**Computed elastic constant C44, density, shear modulus and mean nearest-neighbour distance of crystals of space group I-4m2**

The table lists 18 crystals of space group I-4m2 with their elastic constant C44, density, shear modulus and mean nearest-neighbour distance, calculated with PET-OMat-S in UPET.

```
crystal	C44 (GPa)	density (g/cm³)	shear modulus (GPa)	mean nearest-neighbour distance (Å)
Mg5TeS4	22.6	2.5	17.4	2.51
Si7Ge3	66.0	3.2	55.7	2.39
Mg4CdO5	59.2	3.7	41.8	2.02
Al2GaN3	164.7	4.2	117.6	1.92
Si4Ge5Sn	53.7	4.2	43.9	2.46
Al2AgAsSe2	27.9	4.4	23.5	2.49
Zn2CdSeS2	35.4	4.6	25.8	2.43
AlB2Sb2P	46.2	4.7	40.3	2.25
Ga3SbAs2	42.9	5.2	33.2	2.54
NbGaCu4O8	26.3	5.3	33.5	1.90
GaB2SbAs2	74.2	5.4	61.8	2.24
CdCo4O5	43.7	5.4	26.9	2.02
In5As4N	35.3	5.6	27.2	2.55
TiCoNiSi2	66.9	5.7	66.8	2.35
LaCoCuSi2	79.8	6.3	63.0	2.54
LaCoAgSi2	72.4	6.7	55.8	2.61
YCoAgB2	85.4	7.2	74.9	2.19
TaAl2Ni	39.6	8.3	49.1	2.70
```

- Comparing any two crystals, the one with the higher elastic constant C44 usually has the higher shear modulus too.
- The tendency does not hold for Zn2CdSeS2 and NbGaCu4O8. Although Zn2CdSeS2 has the higher elastic constant C44, 35.4 GPa compared with 26.3 GPa, its shear modulus of 25.8 GPa is lower than the 33.5 GPa of NbGaCu4O8.
- AlB2Sb2P and TaAl2Ni form a further exception: AlB2Sb2P has the higher elastic constant C44 (46.2 GPa against 39.6 GPa), yet its shear modulus of 40.3 GPa is lower than the 49.1 GPa of TaAl2Ni.
- Of all entries, Al2GaN3 has the highest elastic constant C44 (164.7 GPa) and Mg5TeS4 has the lowest (22.6 GPa).